**Table of calculated minimum direct gap and effective electron mass: crystals of space group I-42d**

This memo collects calculated minimum direct gap and effective electron mass for 11 crystals of space group I-42d. The calculations were run with mBJ in VASP. The crystal structures had been relaxed with r2SCAN before these calculations were run. Unlike the other columns, the mean atomic mass comes from the formula alone, not from the calculations.

```
crystal   minimum direct gap (eV)  mean atomic mass (u)  electron mass (mₑ)
SiO2                          9.2                  20.0                 0.6
CaGeH2O4                      6.7                  22.3                 0.6
Zn2SiO4                       5.0                  31.8                 0.4
BaGeH2O4                      6.8                  34.5                 0.6
ZnBeS2                        4.4                  34.6                 0.4
GePbH2O4                      5.4                  43.2                 1.8
ZnGeP2                        2.1                  50.0                 0.4
MgSiAs2                       1.9                  50.6                 0.4
ZnSnO2                        0.6                  54.0                 0.5
ZnGeAs2                       1.1                  72.0                 0.1
CdGeAs2                       0.6                  83.7                 0.1
```

Taking the 3 crystals that contain arsenic as one group, their mean minimum direct gap is 1.2 eV. The remaining crystals have a mean of 5.0 eV. The mean atomic mass and the minimum direct gap mostly move in opposite directions. A crystal with a higher mean atomic mass usually has a smaller minimum direct gap. Comparing BaGeH2O4 with CaGeH2O4 shows an exception. The mean atomic mass of BaGeH2O4 is higher (34.5 u against 22.3 u), while its minimum direct gap is larger (6.8 eV against 6.7 eV).